What follows is a set of 13 crystals of space group Cmcm that contain oxygen, with the density, formation energy, band gap and mean nearest-neighbour distance of each worked out by calculation with PBEsol in ABINIT 10.8.3.

| crystal | density (g/cm³) | formation energy (eV/atom) | band gap (eV) | mean nearest-neighbour distance (Å) |
|---|---|---|---|---|
| BaBiClO2 | 6.375 | -2.0524 | 3.2 | 2.5030 |
| LiH2BrO | 2.838 | -1.3674 | 4.5 | 1.4577 |
| Li4SnO4 | 3.708 | -1.8903 | 2.7 | 1.9437 |
| LiTaO3 | 5.647 | -2.6039 | 3.8 | 1.8952 |
| Na2TeO4 | 3.620 | -1.2933 | 2.2 | 1.9725 |
| Na2SO4 | 2.697 | -1.8910 | 5.1 | 1.7266 |
| Ga2O3 | 6.737 | -1.6808 | 1.5 | 1.9578 |
| NaTaO3 | 7.125 | -2.7237 | 2.5 | 2.0723 |
| Na2SeO4 | 3.219 | -1.3843 | 3.5 | 1.8431 |
| BaSbClO2 | 5.293 | -2.1425 | 2.9 | 2.4251 |
| Li4GeO4 | 3.181 | -2.0360 | 4.3 | 1.8426 |
| NaSbO3 | 5.509 | -1.5522 | 1.0 | 2.0672 |
| CaSO4 | 2.994 | -2.3205 | 6.1 | 1.6254 |

A larger mean nearest-neighbour distance tends to go with a smaller band gap in this table. One pair that breaks the pattern is BaBiClO2 and Ga2O3. Although BaBiClO2 has a larger mean nearest-neighbour distance (2.5030 Å, compared with 1.9578 Å for Ga2O3), its band gap is larger (3.2 eV, compared with 1.5 eV).

Another pair that goes against the trend is BaSbClO2 and Na2TeO4. Although BaSbClO2 has a larger mean nearest-neighbour distance (2.4251 Å, against 1.9725 Å for Na2TeO4), its band gap is larger: 2.9 eV as opposed to 2.2 eV. Moving one element down its group, the band gap falls at every step: Na2SO4 5.1 eV, Na2SeO4 3.5 eV, Na2TeO4 2.2 eV.